**Crystals that contain yttrium and their calculated volume per atom, band gap and formation energy**

For 9 crystals that contain yttrium, the volume per atom, band gap and formation energy given below were obtained from BLYP calculations performed with SIESTA 5.4.2.

```
crystal      structure  volume per atom (Å³)  band gap (eV)  formation energy (eV/atom)
YTaO4             P2/c                13.036           3.93                      -3.592
Y2C3N6            C2/m                13.511           2.36                      -0.995
YAl2GaN4            Pm                13.203           2.05                      -1.313
YScC3N6             Cm                12.561           1.96                      -0.911
YAl2Ga4InN8         Cm                13.262           1.54                      -0.839
YAlGa2N4          Cmm2                13.511           1.47                      -1.030
YMg2            P6/mmm                26.918           0.00                      -0.092
YSc2P3          P4/mmm                21.180           0.00                      -1.596
Y2ZnPt          P4/mmm                22.659           0.00                      -0.954
```

For most of the crystals, a larger volume per atom goes together with a smaller band gap. An exception is Y2C3N6: its volume per atom (13.511 Å³) is larger than that of YScC3N6 (12.561 Å³), yet its band gap (2.36 eV) is larger than that of YScC3N6 (1.96 eV). Comparable values of the volume per atom (13.036 Å³ for YTaO4, 13.203 Å³ for YAl2GaN4) are accompanied by distinctly different values of the band gap (3.93 eV and 2.05 eV).

As is typical of BLYP, the calculated volumes are slightly too large, which makes the densities slightly too low. Calculations of this kind do not establish whether all of these crystals can be made, and some of them exist only on paper.